Table of ionisation energy and minimum direct gap for films with (11-20) faces that contain chlorine

Please find below the ionisation energy and minimum direct gap of 8 films with (11-20) faces that contain chlorine, which I calculated with HSE06 in VASP. The crystal structures had been relaxed beforehand with PBEsol.

| crystal | crystal structure | film | ionisation energy (eV) | minimum direct gap (eV) |
|---|---|---|---|---|
| Mg2AsCl(11-20) | R3m | 6.5 Å | 5.027 | 1.32 |
| Cd2AsCl(11-20) | P3m1 | 6.6 Å | 5.647 | 1.74 |
| Tl2BrCl(11-20) | R-3m | 6.8 Å | 5.756 | 2.68 |
| Cd2PCl(11-20) | P3m1 | 6.5 Å | 5.795 | 1.98 |
| CuCl(11-20) | wurtzite | 9.3 Å | 6.383 | 2.96 |
| LiCuBrCl(11-20) | P3m1 | 5.8 Å | 6.552 | 4.30 |
| LiAgCl2(11-20) | R3m | 8.0 Å | 7.566 | 4.36 |
| Li2BrCl(11-20) | P3m1 | 4.0 Å | 8.366 | 6.79 |

The ionisation energy is highest for Li2BrCl(11-20) and lowest for Mg2AsCl(11-20), at 8.366 eV and 5.027 eV. There is a general tendency for the minimum direct gap to be larger where the ionisation energy is higher. For Cd2PCl(11-20) and Tl2BrCl(11-20) the tendency is reversed. The ionisation energy is 5.795 eV for Cd2PCl(11-20) and 5.756 eV for Tl2BrCl(11-20), while the minimum direct gap is 1.98 eV and 2.68 eV, so that the minimum direct gap of Cd2PCl(11-20) is smaller despite its higher ionisation energy. Taking separately the 3 crystals that contain lithium, I find a mean ionisation energy of 7.495 eV, compared with 5.722 eV for the other crystals.